For 15 crystals that contain hafnium, the mean nearest-neighbour distance, density and band gap were calculated with SCAN+rVV10 using VASP 6.6.1, and the results are given below. The mean atomic mass is taken from the formula rather than from the calculations.

\begin{tabular}{lrrrrr}
\hline
crystal & structure & mean nearest-neighbour distance (Å) & mean atomic mass (u) & density (g/cm³) & band gap (eV) \\
\hline
HfSe2 & R-3m & 2.66 & 112.14 & 7.25 & 0.6 \\
HfSi2 & P6\_422 & 2.66 & 78.22 & 8.23 & 0.0 \\
HfSe2 & Pca2\_1 & 2.62 & 112.14 & 8.32 & 1.1 \\
HfBe2 & P6/mmm & 2.34 & 65.50 & 8.48 & 0.0 \\
HfIn3N4 & Pm-3m & 2.33 & 72.37 & 9.55 & 0.0 \\
ZrHfN2 & R-3m & 2.25 & 74.43 & 10.60 & 0.0 \\
Hf5NbC3 & P31m & 2.23 & 113.49 & 12.08 & 0.0 \\
HfTiN2 & R-3m & 2.18 & 63.59 & 10.08 & 0.0 \\
HfPb3O8 & Immm & 2.10 & 77.34 & 9.50 & 0.3 \\
HfO2 & rutile & 2.07 & 70.16 & 9.53 & 4.4 \\
HfZnN2 & P3m1 & 2.02 & 67.97 & 9.54 & 2.6 \\
HfSi5N8 & I-4 & 1.75 & 30.78 & 4.94 & 3.9 \\
Hf2CN4 & P-3m1 & 1.70 & 60.72 & 8.40 & 2.8 \\
HfSiO4 & I4\_1/amd & 1.70 & 45.10 & 7.10 & 6.0 \\
HfSiO4 & F-43m & 1.67 & 45.10 & 3.32 & 5.2 \\
\hline
\end{tabular}

Across the table, the band gap tends to be smaller in crystals whose mean nearest-neighbour distance is larger. The tendency does not hold for HfSe2 (Pca2_1) and HfTiN2. Although the mean nearest-neighbour distance of HfSe2 (Pca2_1), 2.62 Å, is larger than that of HfTiN2, 2.18 Å, its band gap of 1.1 eV is larger than the 0.0 eV of HfTiN2. The same holds for HfSe2 (R-3m) and ZrHfN2: although the mean nearest-neighbour distance of HfSe2 (R-3m) is larger, at 2.66 Å against 2.25 Å for ZrHfN2, the band gap of HfSe2 (R-3m) is larger, at 0.6 eV against 0.0 eV. Of the crystals, 4 contain oxygen. Their mean band gap is 4.0 eV, compared with 1.0 eV for the remainder. HfPb3O8 and HfO2 have nearly the same mean nearest-neighbour distance, 2.10 Å and 2.07 Å, but clearly different band gaps, 0.3 eV and 4.4 eV.